# Table of distance to the site's neighbours and change in volume per atom: lanthanum-doped crystals

This table covers 15 lanthanum-doped crystals. Their distance to the site's neighbours and change in volume per atom come from PBEsol calculations run in GPAW.

```
crystal     crystal structure                      defect  mean distance to neighbours (Å)  change in volume (%)
HfO2                   P2_1/c  La-doped, cell of 24 atoms                             2.37                  4.97
TiPtGe           half-Heusler  La-doped, cell of 24 atoms                             2.75                  4.65
YScGaAu                 P-43m  La-doped, cell of 32 atoms                             3.11                  1.15
CeB6                    Pm-3m  La-doped, cell of 28 atoms                             3.02                  0.73
Sr2Ca2SiGe             Pmn2_1  La-doped, cell of 24 atoms                             3.03                  0.42
In                        bcc  La-doped, cell of 32 atoms                             3.35                 −0.25
SrSi2                  P4_132  La-doped, cell of 48 atoms                             3.23                 −0.28
SrH2                     Pnma  La-doped, cell of 24 atoms                             2.46                 −0.71
SrB4S7                 Pmn2_1  La-doped, cell of 48 atoms                             3.19                 −1.14
BaSrAlGa3                P3m1  La-doped, cell of 24 atoms                             3.39                 −1.26
BaNi2P4                I4/mmm  La-doped, cell of 28 atoms                             3.47                 −1.30
Ba                        bcc  La-doped, cell of 32 atoms                             4.09                 −1.75
Ba2CaWS6                 I4/m  La-doped, cell of 30 atoms                             3.14                 −1.89
BaSrSi4                  P2/m  La-doped, cell of 24 atoms                             3.14                 −2.78
BaMn2As2               I4/mmm  La-doped, cell of 25 atoms                             3.64                 −2.90
```

Where the change in volume per atom is larger, the distance to the site's neighbours is usually smaller. The tendency fails for La-doped YScGaAu and La-doped SrH2. Although La-doped YScGaAu has the larger change in volume per atom, 1.15 % against −0.71 %, its distance to the site's neighbours of 3.11 Å is larger than the 2.46 Å of La-doped SrH2. The 6 crystals that contain barium have a mean change in volume per atom of −1.98 %, the others one of 1.06 %.